## Band gap, formation energy and effective hole mass across crystals that contain gallium

For 15 crystals that contain gallium, I give the band gap, formation energy and effective hole mass below. These are calculated values, obtained with PBEsol as implemented in VASP. The column for mean atomic mass is derived from each formula, not computed.

| crystal | structure | band gap (eV) | mean atomic mass (u) | formation energy (eV/atom) | hole mass (mₑ) |
|---|---|---|---|---|---|
| GaInTe5 | I-4 | 0.77 | 117.51 | -0.20 | 0.3 |
| ZnGaInTe4 | I-4 | 0.94 | 108.62 | -0.32 | 0.2 |
| Al3Ga2InSb6 | Pm | 0.56 | 88.81 | -0.10 | 0.1 |
| Ga7As6P | R3m | 0.56 | 69.18 | -0.32 | 0.1 |
| AlGa3InAs4P | Cm | 0.50 | 68.16 | -0.32 | 0.3 |
| VGaPb2O6 | Pmm2 | 0.94 | 63.11 | -1.83 | 0.6 |
| Cs2LiGaCl6 | R-3m | 3.13 | 55.52 | -1.71 | 1.6 |
| Y3Ga2InN6 | P3m1 | 0.93 | 50.42 | -0.90 | 0.7 |
| Ga4Cl7 | R-3m | 2.82 | 47.91 | -0.94 | 2.6 |
| ScGaCu2O4 | P-31m | 1.58 | 38.22 | -1.89 | 2.1 |
| Sc4AlGa2InN8 | P2/m | 0.76 | 35.82 | -1.14 | 0.3 |
| Al6GaP7 | I-4m2 | 1.43 | 32.03 | -0.55 | 0.3 |
| Ga2B2PN3 | P3m1 | 0.79 | 29.26 | -0.46 | 0.4 |
| AlGa2BN4 | R3m | 2.82 | 29.16 | -0.77 | 0.5 |
| AlGaB2O6 | R-3 | 4.94 | 21.43 | -2.53 | 1.3 |

I find the largest band gap for AlGaB2O6 (4.94 eV) and the smallest for AlGa3InAs4P (0.50 eV). On the whole, the band gap follows the effective hole mass: a larger effective hole mass mostly comes with a larger band gap. Compare Y3Ga2InN6 with Al6GaP7: Y3Ga2InN6 has the larger effective hole mass (0.7 mₑ versus 0.3 mₑ), but a band gap (0.93 eV) that is smaller than that of Al6GaP7 (1.43 eV). Likewise, GaInTe5 and ZnGaInTe4 do not follow the pattern. The larger effective hole mass belongs to GaInTe5 (0.3 mₑ vs. 0.2 mₑ for ZnGaInTe4), while the band gap of GaInTe5, 0.77 eV, is smaller than that of ZnGaInTe4, 0.94 eV. For the 3 entries that contain boron, the mean band gap comes to 2.85 eV. For the others it is 1.24 eV.